Using PBEsol as implemented in the unnamed code, we obtain the degree of spin polarisation near the Fermi level and volume per atom of 11 crystals that contain silicon, shown in the table.

| crystal | degree of spin polarisation (%) | volume per atom (Å³) |
|---|---|---|
| Fe2Si (P-3m1) | 54.6 | 10.4 |
| FeCo3Si2 (C2/m) | 35.2 | 10.5 |
| Cd2MoSiO6 (Fm-3m) | 67.8 | 10.5 |
| La2NiSiO6 (P4/mmm) | 59.8 | 10.8 |
| Co5Si3Ge2 (P4/mmm) | 25.6 | 11.0 |
| Co2SiGe (P4/mmm) | 52.2 | 11.2 |
| CrCoSi2 (P2_1) | 10.0 | 11.2 |
| TiCrSiC3 (P3m1) | 13.1 | 11.3 |
| Co2SiGe (P2_1/m) | 14.8 | 12.0 |
| V2Mn2SiGe (P4mm) | 45.4 | 12.7 |
| Sc2V2SiGe (P4mm) | 0.9 | 16.4 |

With 67.8 %, Cd2MoSiO6 tops the table in degree of spin polarisation near the Fermi level, and Sc2V2SiGe comes last with 0.9 %. The degree of spin polarisation near the Fermi level and the volume per atom run in opposite directions, with a higher degree of spin polarisation near the Fermi level generally going with a smaller volume per atom. Compared with CrCoSi2, V2Mn2SiGe has a higher degree of spin polarisation near the Fermi level (45.4 % against 10.0 %) but a larger volume per atom (12.7 Å³ against 11.2 Å³), contrary to the trend.